Ionisation energy and mean nearest-neighbour distance of films that contain indium

The ionisation energy and mean nearest-neighbour distance shown for the following 11 films that contain indium were obtained by calculation, with PBEsol as the method and SIESTA as the code.

\begin{tabular}{lrrrr}
\hline
crystal & crystal structure & film & ionisation energy (eV) & mean nearest-neighbour distance (Å) \\
\hline
ScInN2(001) & I4\_1/amd & 4.5 Å & 3.8 & 2.1951 \\
Sc2In3N5(110) & – & 8 Å, Sc at the surface & 3.4 & 2.1942 \\
In2SbP(11-20) & R3m & 4.4 Å & 5.0 & 2.5922 \\
InCuO2(11-20) & P3m1 & 7.0 Å & 4.7 & 1.9752 \\
InN(10-10) & wurtzite & 9.3 Å & 5.3 & 2.1123 \\
InSb(11-20) & wurtzite & 7.0 Å & 4.8 & 2.8313 \\
InCuTeS(11-20) & R3m & 6.3 Å & 4.8 & 2.4144 \\
LiInO2(11-20) & R-3m & 7.9 Å & 5.2 & 2.0536 \\
GaInSbAs(11-20) & R3m & 6.6 Å & 4.7 & 2.5930 \\
InCuSeS(11-20) & P3m1 & 8.0 Å & 5.2 & 2.3903 \\
InI(010) & – & 12 Å, In at the surface & 4.4 & 3.2276 \\
\hline
\end{tabular}

The mean nearest-neighbour distance ranges from 1.9752 Å for InCuO2(11-20) to 3.2276 Å for InI(010). There is no clear connection between the mean nearest-neighbour distance and the ionisation energy of these crystals.